For 8 crystals of space group P4/mbm, the volume per atom and maximum zone-centre phonon frequency without LO shift were calculated with SevenNet-l3i5 using SevenNet. The results are tabulated below. The mean atomic mass in the table was not calculated in these runs. It follows from the formula.

| crystal | volume per atom (Å³) | max. phonon at Γ, no LO shift (cm⁻¹) | mean atomic mass (u) |
|---|---|---|---|
| K3CrF7 | 16.56 | 562.29 | 27.5 |
| Cr3B2 | 9.05 | 716.20 | 35.5 |
| Sr2ZrSnO6 | 14.09 | 779.99 | 48.1 |
| GeSeS | 21.95 | 460.89 | 61.2 |
| K3SiBr7 | 34.87 | 342.98 | 64.1 |
| Ca3Ag2 | 29.47 | 171.86 | 67.2 |
| Ca3In2 | 32.08 | 156.87 | 70.0 |
| Ca3Hg2 | 30.91 | 165.29 | 104.3 |

Crystals with a higher maximum zone-centre phonon frequency without LO shift mostly had a lower mean atomic mass. One case ran the other way: Sr2ZrSnO6, with the higher maximum zone-centre phonon frequency without LO shift (779.99 cm⁻¹ against 562.29 cm⁻¹ for K3CrF7), had a mean atomic mass of 48.1 u, higher than the 27.5 u of K3CrF7.